Calculated density of states near the Fermi level and change in volume per atom of gallium-doped crystals that contain copper

The data cover 8 gallium-doped crystals that contain copper. Their density of states near the Fermi level and change in volume per atom were computed in the unnamed plane-wave code at the PBEsol level.

| crystal | crystal structure | defect | DOS within 0.4 eV of the Fermi level (states/eV per atom) | change in volume (%) |
|---|---|---|---|---|
| MgCu3Se2S2 | P3m1 | Ga-doped, cell of 32 atoms | 0.550 | -0.783 |
| TiAlCu2 | Heusler | Ga-doped, cell of 32 atoms | 0.466 | -0.126 |
| Al7Cu | P2/m | Ga-doped, cell of 32 atoms | 0.386 | 0.044 |
| Co2CuS4 | spinel | Ga-doped, cell of 28 atoms | 0.339 | 1.766 |
| CuSn | NiAs type | Ga-doped, cell of 32 atoms | 0.292 | -1.291 |
| Al3Cu2 | P-3m1 | Ga-doped, cell of 30 atoms | 0.270 | 0.103 |
| SrCuO2 | P4/mmm | Ga-doped, cell of 32 atoms | 0.156 | 0.758 |
| InCuSe2 | R3m | Ga-doped, cell of 28 atoms | 0.155 | -1.427 |

Among these crystals, the density of states near the Fermi level is highest for Ga-doped MgCu3Se2S2 (0.550 states/eV per atom). It is lowest for Ga-doped InCuSe2 (0.155 states/eV per atom). Knowing the change in volume per atom of a crystal here gives no clear hint about its density of states near the Fermi level.